Minimum optical phonon frequency, birefringence, static permittivity and maximum zone-centre phonon frequency without LO shift, calculated with PBEsol in VASP 6.6.1, for 8 crystals of space group R-3 that contain oxygen. Values are below.

```
crystal    min. optical phonon at Γ (cm⁻¹)  birefringence, extraordinary less ordinary index  static relative permittivity  max. phonon at Γ, no LO shift (cm⁻¹)
Na2NbSbO6                               73                                            0.0090                            33                                   871
Ba2SrTeO6                               38                                           -0.0179                            18                                   710
ScAlGa2O6                              139                                           -0.1948                            17                                   683
ScGaO3                                 173                                           -0.1777                            16                                   653
Li8TiO6                                209                                            0.0282                            16                                   656
Ca3WO6                                 102                                           -0.0460                            14                                   795
Al6TeO12                               228                                           -0.0295                            13                                   786
Al2O3                                  277                                           -0.0421                             9                                   727
```

Minimum optical phonon frequency and static permittivity tend to move in opposite directions here. There are exceptions. ScGaO3 is an exception with respect to Ca3WO6. Its minimum optical phonon frequency is higher (173 cm⁻¹ against 102 cm⁻¹), but its static permittivity is higher (16 against 14).

3 crystals contain aluminium. Their mean static permittivity is 13. The others average 19. For static permittivity, Na2NbSbO6 is at the top with 33 and Al2O3 at the bottom with 9.